### Calculated minimum direct gaps of crystals of two elements

The following table contains calculated minimum direct gaps for 10 crystals of two elements. The calculations used vdW-DF-cx as implemented in VASP 6.6.1. The crystal structures were relaxed beforehand with PBE, a different method from the one used for these values. The mean atomic mass is not a result of the calculations. It follows from the chemical formula.

| crystal | minimum direct gap (eV) | mean atomic mass (u) |
|---|---|---|
| Si9Sn (I-4m2) | 0.26 | 37.1 |
| Si3Ge5 (P3m1) | 0.29 | 55.9 |
| Si3Ge (Cm) | 0.38 | 39.2 |
| Cu2O (Pn-3m) | 0.47 | 47.7 |
| Si9Ge (I-4m2) | 0.50 | 32.5 |
| SnC (R3m) | 0.65 | 65.4 |
| ZnO (wurtzite) | 0.70 | 40.7 |
| Si3Ge (C2/m) | 0.79 | 39.2 |
| GaN (zinc blende) | 1.54 | 41.9 |
| SiO2 (P4_12_12) | 5.49 | 20.0 |

SiO2 has the largest minimum direct gap in the table, 5.49 eV. The smallest value, 0.26 eV, belongs to Si9Sn. In this table the minimum direct gap and the mean atomic mass show no clear relation. The 3 crystals in the table that contain oxygen differ in mean minimum direct gap from the others: 2.22 eV compared with 0.63 eV.